# Results for films with (101) faces: work function and mean nearest-neighbour distance

The following table lists 6 films with (101) faces together with their work function and mean nearest-neighbour distance, values that were obtained from AM05 calculations carried out in SIESTA 5.4.2.

```
crystal        crystal structure                    film  work function (eV)  mean nearest-neighbour distance (Å)
NiRu(101)                 P4/mmm                  10.5 Å                4.99                                2.497
TaP4(101)                 P4/mmm                   8.1 Å                4.50                                2.258
Cu3SeO2(101)                   –  8 Å, Se at the surface                5.08                                1.981
Cu3SO2(101)                    –   8 Å, S at the surface                5.45                                1.954
SrCo2As2(101)             I4/mmm                   7.5 Å                3.77                                2.433
CuO(101)                       –   8 Å, O at the surface                5.55                                1.865
```

In most cases, a crystal whose mean nearest-neighbour distance is larger than that of another has the smaller work function of the two, though some pairs depart from this pattern. The comparison between NiRu(101) and TaP4(101) does not fit this picture. The mean nearest-neighbour distance of NiRu(101) is 2.497 Å, larger than the 2.258 Å of TaP4(101), but the work function of NiRu(101) is larger, at 4.99 eV compared with 4.50 eV. The mean work function is 5.36 eV among the 3 crystals that contain oxygen and 4.42 eV among those that do not.